Listed here are the Poisson's ratio, mean nearest-neighbour distance and formation energy of 10 crystals that contain hafnium, each value calculated with PET-MAD-S 1.6 in UPET 0.3.1.

| crystal | structure | Poisson's ratio | mean nearest-neighbour distance (Å) | formation energy (eV/atom) |
|---|---|---|---|---|
| HfZn3Ga3 | R-3m | 0.2636 | 2.768 | −0.181 |
| NaHfCuN2 | P-4m2 | 0.3291 | 2.207 | −0.699 |
| ZrHfTi2Si2Ge2 | Pm | 0.2394 | 2.573 | −0.770 |
| HfTi7Si8 | Pm | 0.2214 | 2.484 | −0.801 |
| HfC | P6_3/mmc | 0.2403 | 2.223 | −0.875 |
| ZrHf5C3N3 | Cm | 0.1977 | 2.283 | −1.590 |
| Na2Hf3Cl8 | R3m | 0.2865 | 2.640 | −1.739 |
| Zr4Hf2CN5 | C2/m | 0.2246 | 2.279 | −1.855 |
| Zr3Hf3TiN7 | I4mm | 0.2520 | 2.224 | −1.927 |
| ZrHf2TiN4 | I-4m2 | 0.2513 | 2.226 | −1.931 |

Sorting the crystals by Poisson's ratio does not bring their formation energy into any recognisable order. With a Poisson's ratio of 0.2214 for HfTi7Si8 and 0.2246 for Zr4Hf2CN5, the two are close in Poisson's ratio. Their formation energy, however, is −0.801 eV/atom and −1.855 eV/atom.